Calculated distance to the site's neighbours and change in volume per atom for point defects in crystals that contain indium

We ran PBE calculations in CP2K 2026.2 for 16 point defects in crystals that contain indium. The table gives the resulting distance to the site's neighbours and change in volume per atom for each of them.

| crystal | crystal structure | defect | mean distance to neighbours (Å) | change in volume (%) |
|---|---|---|---|---|
| In4Sb3P | P-43m | 25% Zn | 2.640 | −6.378 |
| AlInSbP | R3m | 25% Ge | 2.587 | −3.546 |
| GaIn5As6 | Pm | Zn-doped, cell of 24 atoms | 2.507 | −2.166 |
| AlIn3As4 | R3m | 25% Si | 2.608 | −0.846 |
| AlIn5Sb4N2 | Pm | 10% Ge | 1.964 | −0.719 |
| InGaZnO4 | R3m | 25% Si | 1.782 | −0.443 |
| AlGa3In2As6 | P3m1 | 11.1% Si | 2.464 | 0.320 |
| InTe | I4/mcm | 6.25% Br | 2.847 | 0.436 |
| GaInAs2 | P-4m2 | 12.5% Ge, +1.5% biaxial strain in the (001) plane | 2.579 | 0.631 |
| ScZnInO4 | R3m | Sn-doped, cell of 28 atoms | 2.218 | 1.118 |
| Al2GaIn3Sb6 | P-4m2 | Sn-doped, cell of 24 atoms | 2.915 | 1.167 |
| In6PN5 | P3m1 | 16.7% Sn | 2.207 | 1.334 |
| Ga3In2As4P | I-4m2 | 12.5% Se | 2.681 | 2.093 |
| In4As3P | Pmm2 | 8.33% Te | 2.943 | 2.247 |
| In3AsPN | P3m1 | O-doped, cell of 24 atoms | 2.588 | 2.978 |
| AlInCdO4 | R3m | Sn-doped, cell of 28 atoms | 2.081 | 4.390 |

The largest change in volume per atom in the table belongs to Sn-doped AlInCdO4, with 4.390 %, and the smallest to In4Sb3P with 25% Zn, with −6.378 %. There is no clear connection between the change in volume per atom and the distance to the site's neighbours of these crystals.